**Calculated static permittivity, birefringence, refractive index and band gap of crystals of space group P6_3/m**

All values in the table were calculated with PBEsol using VASP. They cover the static permittivity, birefringence, refractive index and band gap of 10 crystals of space group P6_3/m.

```
crystal  static relative permittivity  birefringence, extraordinary less ordinary index  long-wavelength refractive index  band gap (eV)
LaCl3                               9                                             0.090                               2.0            4.0
Si3N4                               8                                             0.019                               2.1            4.2
ScH3O3                             19                                             0.154                               1.9            4.3
ScCl3                               6                                             0.364                               1.8            3.1
LuCl3                               9                                             0.138                               2.0            3.8
SiP2O7                              6                                             0.002                               1.6            6.0
AcBr3                               8                                             0.080                               2.0            4.0
LaBr3                              10                                             0.103                               2.2            3.2
InH3O3                              7                                             0.188                               1.8            2.5
YCl3                                9                                             0.089                               2.0            4.0
```

Birefringence and band gap mostly move in opposite directions in this set. Compare ScH3O3 and LaCl3: birefringence 0.154 and 0.090, band gap 4.3 eV and 4.0 eV. Despite the higher birefringence, ScH3O3 has the larger band gap. SiP2O7 has the largest band gap in the table (6.0 eV), and InH3O3 has the smallest band gap (2.5 eV).